## Crystals that contain nitrogen: static permittivity, volume per atom and transverse speed of sound

This table holds calculated values of the static permittivity, volume per atom and transverse speed of sound for 9 crystals that contain nitrogen. All calculations used PBEsol and were run in VASP.

| crystal | static relative permittivity | volume per atom (Å³) | transverse speed of sound (km/s) |
|---|---|---|---|
| B4PN3 (Pm) | 9 | 7.26 | 8.873 |
| AlB2N3 (Cmc2_1) | 9 | 7.18 | 7.897 |
| ScAl3N4 (Pm-3m) | 34 | 9.18 | 6.887 |
| NaPN2 (I-42d) | 10 | 10.81 | 5.219 |
| NbNO5 (P4/nmm) | 38 | 10.59 | 4.231 |
| Al3As2N (Cmc2_1) | 13 | 17.59 | 3.620 |
| YGa2N3 (I-4m2) | 13 | 13.33 | 2.473 |
| KNa2N9 (C2/m) | 5 | 16.12 | 1.767 |
| CuAg2SeC3S2N3 (Cm) | 6 | 20.70 | 1.646 |

In most cases, the crystal with the larger volume per atom has the lower transverse speed of sound. Against the tendency, the transverse speed of sound of B4PN3 is higher than that of AlB2N3 (8.873 km/s against 7.897 km/s), even though B4PN3 has the larger volume per atom (7.26 Å³ against 7.18 Å³). Of all entries, B4PN3 has the highest transverse speed of sound (8.873 km/s), while CuAg2SeC3S2N3 has the lowest (1.646 km/s).